## Band gap and formation energy of crystals of three elements from calculation

We calculate the band gap and formation energy of 8 crystals of three elements with r2SCAN+D3(BJ), using GPAW 26.7.0, and collect the results in the table below.

```
crystal               band gap (eV)  formation energy (eV/atom)
Zn2PCl (P-6m2)                 0.00                     -0.3999
Sn3Se2S4 (Cm)                  1.10                     -0.5443
Hf2Se3S (P3m1)                 0.78                     -1.6452
KCuTe (P4/nmm)                 1.03                     -0.6256
YTaSe6 (Pm)                    0.00                     -1.0092
LiMgN (half-Heusler)           3.05                     -0.8318
Ti2Sn3Se10 (C2/m)              0.00                     -0.7298
ReMoS4 (Cc)                    0.00                     -0.7649
```

Knowing the band gap of a crystal here tells you little about its formation energy.